Calculated distance to the site's neighbours, change in volume per atom, substitution energy and maximum gap near the Fermi level, gold-doped crystals that contain tellurium

This table holds distance to the site's neighbours, change in volume per atom, substitution energy and maximum gap near the Fermi level of 6 gold-doped crystals that contain tellurium. None of it is measured. I calculated everything with PBEsol in the unnamed code.

| crystal | crystal structure | defect | mean distance to neighbours (Å) | change in volume (%) | substitution energy (eV) | max. gap near the Fermi level (eV) |
|---|---|---|---|---|---|---|
| Ag2SiTe3 | Cmc2_1 | Au-doped, cell of 36 atoms | 2.712 | -0.204 | 0.20 | 0.37 |
| Mg2Zn4Te3S3 | Cm | Au-doped, cell of 36 atoms | 2.677 | -0.491 | 1.49 | 0.58 |
| ZnCd3Te2S2 | Cmm2 | Au-doped, cell of 32 atoms | 2.593 | 0.335 | 1.79 | 0.36 |
| MgZn2Hg2Te5 | I-4m2 | Au-doped, cell of 50 atoms | 2.708 | -0.652 | 2.16 | 0.26 |
| PbTe | rock salt | Au-doped, cell of 32 atoms | 3.011 | -2.394 | 1.71 | 0.39 |
| ZnTe | wurtzite | Au-doped, cell of 36 atoms | 2.682 | 0.137 | 1.30 | 1.06 |

Where the substitution energy is higher, the maximum gap near the Fermi level is mostly smaller. Compare Au-doped Mg2Zn4Te3S3 and Au-doped Ag2SiTe3. The substitution energy of Au-doped Mg2Zn4Te3S3 is higher (1.49 eV against 0.20 eV), but its maximum gap near the Fermi level, 0.58 eV, is larger than that of Au-doped Ag2SiTe3, 0.37 eV. The substitution energy is highest for Au-doped MgZn2Hg2Te5, with 2.16 eV, and lowest for Au-doped Ag2SiTe3, with 0.20 eV. Defect energies are for neutral defects, with atoms exchanged with the pure elements.